# Point defects in crystals that contain potassium: distance to the site's neighbours, substitution energy and change in volume per atom

None of the values below were measured. The distance to the site's neighbours, substitution energy and change in volume per atom of these 8 point defects in crystals that contain potassium were calculated with SevenNet-l3i5 in SevenNet 0.13.0.

```
crystal   crystal structure                                                                 defect  mean distance to neighbours (Å)  substitution energy (eV)  change in volume (%)
K2TaSbO6              Fm-3m                                             Cl-doped, cell of 40 atoms                           2.3132                     3.900                  3.57
KLaTi2O6             P4/mmm                                             Cl-doped, cell of 40 atoms                           2.3254                     2.848                  3.21
K2NaCl3               P-3m1                                              S-doped, cell of 24 atoms                           3.1566                     3.220                  1.23
KLaTa2O6             P4/mmm                                              F-doped, cell of 30 atoms                           2.1425                     1.108                  1.03
KLuS2                  C2/m  Cl-doped, −1.5% biaxial strain in the (10-10) plane, cell of 36 atoms                           2.8573                    -0.302                  0.17
K2PtCl4              P4/mmm                                              S-doped, cell of 28 atoms                           2.1577                     1.695                 -0.19
KLiTe                P4/nmm    Ni-doped, +1.5% biaxial strain in the (001) plane, cell of 24 atoms                           2.7468                     2.219                 -0.66
KLaF4                Pmn2_1                                             Na-doped, cell of 24 atoms                           2.4099                     0.253                 -2.62
```

Where the change in volume per atom is larger, the substitution energy is mostly higher too. Not every pair fits. With a change in volume per atom of 1.03 %, F-doped KLaTa2O6 is ahead of Ni-doped KLiTe at -0.66 %, but its substitution energy of 1.108 eV is lower than the 2.219 eV of Ni-doped KLiTe. Looking at substitution energy alone, Cl-doped K2TaSbO6 leads with 3.900 eV, and Cl-doped KLuS2 trails with -0.302 eV.

The defects are taken as neutral, with energies for atoms exchanged with the pure elements.